The following 12 crystals of space group P-3m1 that contain tellurium are shown with density of states near the Fermi level and Fermi velocity. The calculations used PBE and were run in CP2K 2026.2. The mean atomic mass is not a calculated result. It follows from the formula.

| crystal | mean atomic mass (u) | DOS within 0.2 eV of the Fermi level (states/eV per atom) | mean Fermi velocity (×10⁵ m/s) |
|---|---|---|---|
| CoNiTe2 | 93 | 0.85 | 3.177 |
| CoPtTe2 | 127 | 0.77 | 4.000 |
| NiCuTe2 | 94 | 0.61 | 6.005 |
| YNbTe2 | 109 | 0.57 | 2.847 |
| MnPtTe2 | 126 | 0.56 | 5.829 |
| PdPtTe2 | 139 | 0.53 | 5.554 |
| LuNbTe2 | 131 | 0.49 | 2.963 |
| ScNbTe2 | 98 | 0.49 | 2.670 |
| NbAlTe2 | 94 | 0.45 | 3.460 |
| CrAuTe2 | 126 | 0.37 | 5.252 |
| NbGaTe2 | 104 | 0.36 | 3.620 |
| MnCdTe2 | 106 | 0.21 | 3.925 |

Of these crystals, CoNiTe2 has the highest density of states near the Fermi level, at 0.85 states/eV per atom. MnCdTe2 has the lowest density of states near the Fermi level, at 0.21 states/eV per atom. The Fermi velocity and the density of states near the Fermi level show no clear relation here. CoPtTe2 and MnCdTe2 nearly match in Fermi velocity, at 4.000 ×10⁵ m/s and 3.925 ×10⁵ m/s. They differ clearly in density of states near the Fermi level, at 0.77 states/eV per atom and 0.21 states/eV per atom.